## Calculated formation energy and isotopically pure lattice thermal conductivity at 300 K of crystals that contain copper

Using PBEsol in Quantum ESPRESSO 7.5, we obtain the formation energy and isotopically pure lattice thermal conductivity at 300 K of 7 crystals that contain copper. The table below lists the results.

| crystal | structure | formation energy (eV/atom) | lattice thermal conductivity at 300 K, single isotopes (W/(m K)) |
|---|---|---|---|
| YCuO2 | P6_3/mmc | -2.428 | 17.97 |
| LaCuO2 | R-3m | -2.327 | 13.66 |
| CuScO2 | R-3m | -2.429 | 14.32 |
| ScCuS2 | P3m1 | -1.358 | 5.35 |
| LiCuO2 | C2/m | -1.161 | 15.87 |
| GaCuO2 | P6_3/mmc | -1.383 | 27.02 |
| CuPN2 | I-42d | -0.296 | 14.06 |

GaCuO2 has the highest isotopically pure lattice thermal conductivity at 300 K in the table, 27.02 W/(m K), and ScCuS2 has the lowest, 5.35 W/(m K). The table shows no clear relation between the formation energy and the isotopically pure lattice thermal conductivity at 300 K. Although ScCuS2 and GaCuO2 share almost the same formation energy (-1.358 eV/atom and -1.383 eV/atom), their isotopically pure lattice thermal conductivity at 300 K is clearly different, 5.35 W/(m K) and 27.02 W/(m K).